We ran PBEsol calculations in the unnamed code on 7 crystals that contain carbon and collected their formation energy, density of states near the Fermi level and density in the table below.

| crystal | formation energy (eV/atom) | DOS within 0.2 eV of the Fermi level (states/eV per atom) | density (g/cm³) |
|---|---|---|---|
| Ni8CN (P4/mmm) | 0.11 | 1.507 | 8.263 |
| Ta2Ge2SnC (I-4m2) | 0.30 | 0.577 | 8.297 |
| Ir2CS (P6_3/mmc) | 0.70 | 0.528 | 14.100 |
| Mo3P2C (R32) | -0.40 | 0.452 | 7.802 |
| Ta2NbVC4 (P4/mmm) | -0.59 | 0.440 | 10.926 |
| TaNbV2C4 (C2/m) | -0.56 | 0.421 | 8.887 |
| Nb2CN (P-6m2) | -0.95 | 0.415 | 8.216 |

No crystal in the table has a density of states near the Fermi level above that of Ni8CN (1.507 states/eV per atom) or below that of Nb2CN (0.415 states/eV per atom). Crystals with a higher formation energy tend to have a higher density of states near the Fermi level as well, though this is a tendency and not a strict rule. An exception to watch for is Ir2CS. Its formation energy of 0.70 eV/atom is above the 0.11 eV/atom of Ni8CN, and still its density of states near the Fermi level (0.528 states/eV per atom) is lower than that of Ni8CN (1.507 states/eV per atom).